This table gives elastic constant C11 and minimum optical phonon frequency for 14 crystals that contain silicon. They were computed in UPET at the PET-OMat-S level.

| crystal | structure | C11 (GPa) | min. optical phonon at Γ (cm⁻¹) |
|---|---|---|---|
| TiMoSi2 | P-6m2 | 202 | 176.67 |
| Co4NiSi10 | I4/m | 235 | 159.55 |
| NbSi4C5 | I-4m2 | 405 | 121.56 |
| Zr2HfSiO8 | I-42m | 335 | 120.81 |
| Pd4SiGe | P4/mmm | 183 | 102.44 |
| NiPdSiGe | Pmm2 | 157 | 102.44 |
| HfMoSi | half-Heusler | 126 | 99.65 |
| Si11Sn | R3 | 156 | 87.41 |
| ScTaPd2Si2 | R3m | 218 | 81.46 |
| Ti2Pt2SiGe | R3m | 254 | 80.61 |
| Li4InAgSi2 | R-3m | 91 | 47.73 |
| Co2Pd2RuSi5 | P4mm | 247 | 15.36 |
| PdMoSi2 | P4/mmm | 225 | -38.17 |
| NiPtSi | P6_3/mmc | 302 | -127.97 |

The highest elastic constant C11 in the table belongs to NbSi4C5, at 405 GPa, and the lowest to Li4InAgSi2, at 91 GPa. Sorting the crystals by minimum optical phonon frequency reveals no clear pattern in the elastic constant C11. Where the table gives a negative frequency, the mode is imaginary, and the structure in this form is therefore not stable. Calculations of this kind do not show whether all of these crystals can be made. Some exist only on paper.